Computed band gaps for crystals that contain yttrium

Calculations with LDA in FLEUR supply the band gaps of 15 crystals that contain yttrium, which the following table sets side by side. The structures come from an earlier relaxation with PBE+D3(BJ). The mean atomic mass is simple arithmetic on the formula, not an output of the calculations.

| crystal | band gap (eV) | mean atomic mass (u) |
|---|---|---|
| LiYH2F2 (R3m) | 3.2 | 22.64 |
| YAl2N3 (P-3m1) | 1.4 | 30.82 |
| YF3 (Immm) | 7.0 | 36.48 |
| LiYPCl (R3m) | 1.8 | 40.57 |
| YCuCl4 (P2/m) | 1.2 | 49.04 |
| YAgNF (P3m1) | 0.0 | 57.45 |
| YCl (R-3m) | 0.0 | 62.18 |
| YGaSe3 (P3m1) | 0.2 | 79.11 |
| YBr3 (C2/m) | 3.5 | 82.15 |
| Y2Se3 (R-3m) | 1.5 | 82.95 |
| YMoSe3 (P3m1) | 0.0 | 84.35 |
| YCuTe2 (P-4m2) | 0.0 | 101.91 |
| LaYGeI2 (R3m) | 0.2 | 110.85 |
| YI3 (R-3) | 2.5 | 117.40 |
| LaYI6 (R3) | 2.6 | 123.65 |

Among the crystals, 3 contain fluorine. Their mean band gap is 3.4 eV, against 1.2 eV for all the others. Knowing the mean atomic mass of a crystal here tells us little about its band gap.